The following table contains calculated values of the outward shift of the neighbours and maximum shift of a host atom for 11 zinc vacancies. The calculations were performed in UPET 0.3.1 with PET-OMat-S+D3(BJ).

```
crystal    crystal structure                                                                defect  mean outward shift of neighbours (Å)  max. shift of a host atom (Å)
ZnCO3                   R-3c                                          Zn vacancy, cell of 39 atoms                                  0.13                           0.18
MgZnO2                  P3m1                            Zn vacancy (site 2 of 2), cell of 31 atoms                                  0.16                           0.22
MgZn2CdS4               P3m1                            Zn vacancy (site 1 of 2), cell of 31 atoms                                 -0.01                           0.21
ZnS                 wurtzite  Zn vacancy, −1% biaxial strain in the (0001) plane, cell of 35 atoms                                 -0.08                           0.10
ZnCdSnO4                Pmma                                          Zn vacancy, cell of 27 atoms                                  0.06                           0.12
ZnCdHgSe3               Imm2                                          Zn vacancy, cell of 29 atoms                                 -0.16                           0.20
Mg3ZnS4                Pm-3m                                          Zn vacancy, cell of 31 atoms                                  0.14                           0.14
ZnSe             zinc blende                                          Zn vacancy, cell of 31 atoms                                 -0.18                           0.18
ZnSiCl6                  R-3                                          Zn vacancy, cell of 31 atoms                                  0.05                           0.11
Zn6Te5S                P-4m2                            Zn vacancy (site 2 of 3), cell of 23 atoms                                 -0.22                           0.23
MgZnCdO3                P3m1                                          Zn vacancy, cell of 23 atoms                                  0.21                           0.24
```

The outward shift of the neighbours ranges from -0.22 Å for the Zn vacancy in Zn6Te5S to 0.21 Å for the Zn vacancy in MgZnCdO3. No clear relation between outward shift of the neighbours and maximum shift of a host atom is apparent in this table. For the 4 crystals in the table that contain oxygen, the mean outward shift of the neighbours amounts to 0.14 Å. The remaining crystals average -0.07 Å.